**Table of defect formation energy and density of states near the Fermi level for point defects in crystals that contain antimony**

Each row holds one of 16 point defects in crystals that contain antimony. The columns give the defect formation energy and density of states near the Fermi level, calculated with r2SCAN in VASP.

| crystal | crystal structure | defect | defect formation energy (eV) | DOS within 0.4 eV of the Fermi level (states/eV per atom) |
|---|---|---|---|---|
| Ti3Sb | Pm-3n | H interstitial, cell of 33 atoms | -0.7 | 1.353 |
| Ag12Sn3Sb | Pmm2 | Ag vacancy (site 5 of 8), cell of 31 atoms | 0.3 | 0.275 |
| Ru3Sb | Cu3Au type | Sb-on-Ru antisite, cell of 32 atoms | 0.4 | 1.315 |
| AlIn5Sb4N2 | Pm | Cu interstitial, cell of 25 atoms | 0.7 | 0.168 |
| BaZnSnSb2 | Cmc2_1 | Sn-on-Zn antisite, cell of 30 atoms | 1.0 | 0.213 |
| Al2Ga2SbN3 | Pm | Sb-on-Ga antisite (next to 1 N), cell of 32 atoms | 1.1 | 0.105 |
| Al3InSbAs2P | Amm2 | Sb-on-P antisite, cell of 32 atoms | 1.1 | 0.346 |
| SnSb | rock salt | Sn vacancy, cell of 31 atoms | 1.2 | 0.492 |
| In4AgSbSe8 | R3m | Sb-on-In antisite (4-fold site), cell of 28 atoms | 1.5 | 0.043 |
| La2CdNiSb4 | P-4m2 | Ni-on-Sb antisite (site 2 of 3), cell of 32 atoms | 1.6 | 0.509 |
| Cu2Sb | P4/nmm | Sb vacancy, cell of 23 atoms | 1.7 | 0.304 |
| PdSbSe | P2_13 | Sb vacancy, cell of 23 atoms | 1.9 | 0.454 |
| Al3In3Sb2AsP3 | Pmm2 | Al vacancy (next to 3 P and 1 Sb), cell of 47 atoms | 2.4 | 0.087 |
| Ga2InBi2Sb | P3m1 | Sb vacancy, cell of 23 atoms | 2.4 | 0.217 |
| La5Sb3 | P6_3/mcm | La interstitial, cell of 33 atoms | 3.3 | 0.920 |
| PtSb2 | Pa-3 | Sb interstitial, cell of 49 atoms | 4.6 | 0.232 |

The defect formation energy ranges from -0.7 eV for the H interstitial in Ti3Sb to 4.6 eV for the Sb interstitial in PtSb2. Knowing the density of states near the Fermi level of a crystal here gives no clear hint about its defect formation energy. Only neutral defects are considered. Their energies assume exchange of atoms with the pure elements.